Films with (11-20) faces: surface energy relative to the bulk and H2, electron affinity and minimum direct gap

All 6 films with (11-20) faces in the table were run through the unnamed plane-wave code with PBE to obtain their surface energy relative to the bulk and H2, electron affinity and minimum direct gap.

| crystal | crystal structure | film | surface energy against bulk and H2 (J/m²) | electron affinity (eV) | minimum direct gap (eV) |
|---|---|---|---|---|---|
| GeSn(11-20) | R-3m | 8.8 Å, H-capped | 0.275 | 4.3 | 0.23 |
| Si2Sn(11-20) | P3m1 | 4.1 Å, H-capped | 0.156 | 3.1 | 2.01 |
| GeSn3(11-20) | P3m1 | 4.5 Å, H-capped | 0.389 | 3.2 | 2.16 |
| Si3Sn(11-20) | R3m | 10.2 Å, H-capped | 0.080 | 3.6 | 1.02 |
| SiGe(11-20) | wurtzite | 11.9 Å, H-capped | 0.232 | 3.3 | 1.44 |
| Si3Ge(11-20) | P3m1 | 11.7 Å, H-capped | 0.177 | 3.4 | 1.56 |

- There is a general tendency for a larger electron affinity to come with a smaller minimum direct gap.
- Compared with Si2Sn(11-20), GeSn3(11-20) has a larger electron affinity, 3.2 eV against 3.1 eV, and nevertheless a larger minimum direct gap, 2.16 eV against 2.01 eV.
- Range of minimum direct gap: from 0.23 eV for GeSn(11-20) up to 2.16 eV for GeSn3(11-20).